Covered here: 11 point defects in crystals that contain silicon, each with its maximum shift of a host atom, outward shift of the neighbours and defect formation energy as calculated by MACE-MPA-0 in MACE.

| crystal | crystal structure | defect | max. shift of a host atom (Å) | mean outward shift of neighbours (Å) | defect formation energy (eV) |
|---|---|---|---|---|---|
| SiGeO4 | P2_1/c | Ge-on-Si antisite, cell of 36 atoms | 0.1 | 0.075 | 3.090 |
| Pt2SiGe | P2_1/m | Si-on-Pt antisite (site 2 of 2), cell of 32 atoms | 0.3 | 0.011 | 2.460 |
| MoSi2 | I4/mmm | Mo vacancy, cell of 26 atoms | 0.0 | −0.002 | 3.131 |
| WMoSi4 | P2_1/m | W vacancy, cell of 23 atoms | 0.1 | −0.036 | 2.914 |
| TaSiC2 | P3m1 | C vacancy (site 2 of 6), cell of 35 atoms | 0.1 | −0.126 | 0.675 |
| SiGe3 | C2/m | Si-on-Ge antisite (next to 4 Ge), +1% biaxial strain in the (11-20) plane, cell of 32 atoms | 0.1 | −0.047 | 0.044 |
| Y2Si2O7 | C2/m | O vacancy (site 1 of 3), cell of 32 atoms | 0.7 | −0.018 | 6.313 |
| TiSiC2 | P6_3mc | Si-on-C antisite (next to 3 Si and 1 Ti), cell of 32 atoms | 0.7 | 0.328 | 1.397 |
| Mg3ZnSiGeO8 | P3m1 | O vacancy (site 3 of 4), cell of 27 atoms | 0.2 | −0.157 | 6.612 |
| Si | I4_1/amd | Si vacancy, +1% biaxial strain in the (001) plane, cell of 31 atoms | 0.3 | −0.258 | 2.628 |
| CoNi2RuSi8 | P4/mmm | Ni vacancy, cell of 23 atoms | 0.1 | −0.071 | 2.235 |

Values of outward shift of the neighbours range from −0.258 Å for the Si vacancy in Si up to 0.328 Å for the Si-on-C antisite in TiSiC2. Sorted by maximum shift of a host atom, the crystals fall in no recognizable order of outward shift of the neighbours. Neutral defects only, with energies for atoms exchanged with the pure elements.